Point defects in crystals that contain zirconium: calculated maximum gap near the Fermi level and maximum atomic spin moment

We consider 8 point defects in crystals that contain zirconium. Their maximum gap near the Fermi level and maximum atomic spin moment were calculated at the PBEsol level with GPAW 26.7.0 and are listed in the table.

```
crystal	crystal structure	defect	max. gap near the Fermi level (eV)	max. spin moment of an atom (μB)
ZrSi2Ge3N8	R-3m	C-doped, cell of 28 atoms	0.21	0.21
ZrTi3O8	Cm	Ti vacancy (site 2 of 3), cell of 35 atoms	1.44	0.41
ZrNCl	–	Se-doped, sheet, cell of 24 atoms	1.59	0.22
ZrHfN2Cl2	–	Se-doped, sheet, cell of 24 atoms	1.63	0.22
ZrHf2SnO8	Pmmm	Hf vacancy (site 2 of 2), cell of 23 atoms	1.98	0.46
ZrHf2TiO8	Pm	Ta-doped, cell of 24 atoms	3.23	0.44
ZrHfSi2O8	I-4	Cl-doped, cell of 24 atoms	3.88	0.43
Zr3HfO8	Amm2	La-doped, cell of 24 atoms	3.99	0.07
```

The values of the maximum atomic spin moment span a range between La-doped Zr3HfO8, at 0.07 μB, and the Hf vacancy in ZrHf2SnO8, at 0.46 μB. Sorting the crystals by maximum atomic spin moment does not bring any clear order into their maximum gaps near the Fermi level. Taking only the 5 crystals that contain oxygen, the mean maximum atomic spin moment comes to 0.36 μB. Over all other entries it is 0.22 μB.